Data on point defects in crystals that contain selenium: substitution energy and maximum gap near the Fermi level

For 9 point defects in crystals that contain selenium, the substitution energy and maximum gap near the Fermi level given here were obtained from PBE calculations carried out with VASP.

```
crystal       crystal structure                                                              defect  substitution energy (eV)  max. gap near the Fermi level (eV)
Si3Se2O4                     C2                                          Ge-doped, cell of 27 atoms                       1.8                               1.655
As2Se3                        –                                    S-doped, sheet, cell of 30 atoms                       0.1                               0.663
GaInSeS                       –                                   Mg-doped, sheet, cell of 36 atoms                      −0.2                               0.900
BeCdTeSe                   P3m1                                          Sb-doped, cell of 36 atoms                       1.7                               0.971
KNbSe2                 P6_3/mmc  As-doped, −2% biaxial strain in the (0001) plane, cell of 32 atoms                       1.3                               0.715
BaPbSeS                     R3m                                           K-doped, cell of 28 atoms                       2.8                               1.771
Bi2Sb4Te3Se6                  –                                    P-doped, sheet, cell of 30 atoms                       1.4                               0.776
Ge2SeS3                       –                                   Cl-doped, sheet, cell of 36 atoms                      −1.1                               0.219
Cd2Hg2SeS3                  R3m                                          Sb-doped, cell of 32 atoms                       1.0                               0.258
```

In general, a higher substitution energy goes along with a larger maximum gap near the Fermi level in this set. The tendency does not hold for every pair. As-doped KNbSe2 has the higher substitution energy (1.3 eV against −0.2 eV for Mg-doped GaInSeS), yet its maximum gap near the Fermi level of 0.715 eV is smaller than that of Mg-doped GaInSeS, at 0.900 eV. The substitution energy is highest for K-doped BaPbSeS, at 2.8 eV, and lowest for Cl-doped Ge2SeS3, at −1.1 eV. The defects are neutral, and their energies refer to atoms exchanged with the pure elements.